Calculated maximum gap near the Fermi level and distance to the site's neighbours across point defects in crystals that contain carbon

Below are 15 point defects in crystals that contain carbon. For each one the table gives the maximum gap near the Fermi level and distance to the site's neighbours, as calculated with PBE in GPAW.

| crystal | crystal structure | defect | max. gap near the Fermi level (eV) | mean distance to neighbours (Å) |
|---|---|---|---|---|
| Rb2PdC2 | P-3m1 | B-doped, −0.75% biaxial strain in the (0001) plane, cell of 30 atoms | 1.2 | 1.41 |
| C | – | O-doped, sheet, cell of 32 atoms | 0.6 | 1.49 |
| SiC | I-4m2 | 3.7% B, +1% biaxial strain in the (001) plane | 1.1 | 1.78 |
| SiC7 | P-42m | Ge-doped, −1% biaxial strain in the (001) plane, cell of 32 atoms | 2.4 | 1.81 |
| Si4SnC5 | P3m1 | Al-doped, cell of 40 atoms | 1.0 | 1.98 |
| TiC | zinc blende | 25% N | 0.4 | 2.01 |
| GeC | zinc blende | B-doped, cell of 32 atoms | 1.4 | 2.03 |
| Si5SnC6 | P3m1 | 5.56% N | 1.5 | 2.04 |
| GeSnC2 | P3m1 | Al-doped, cell of 32 atoms | 1.4 | 2.06 |
| TiSi5C6 | P3m1 | Sb-doped, cell of 48 atoms | 1.3 | 2.09 |
| ZrSiC2 | P3m1 | 11.1% Ga | 0.4 | 2.15 |
| Si7SnC8 | Cm | 7.14% Bi | 1.3 | 2.21 |
| SiSnC2 | R3m | In-doped, cell of 28 atoms | 1.3 | 2.26 |
| CaBe2CS | P3m1 | As-doped, +1.2% biaxial strain in the (0001) plane, cell of 30 atoms | 1.1 | 2.27 |
| Al2CS | R3m | Br-doped, cell of 28 atoms | 0.8 | 2.62 |

For distance to the site's neighbours, the extremes are Br-doped Al2CS (2.62 Å), with the largest value, and B-doped Rb2PdC2 (1.41 Å), with the smallest value. No clear pattern connects maximum gap near the Fermi level with distance to the site's neighbours across the table.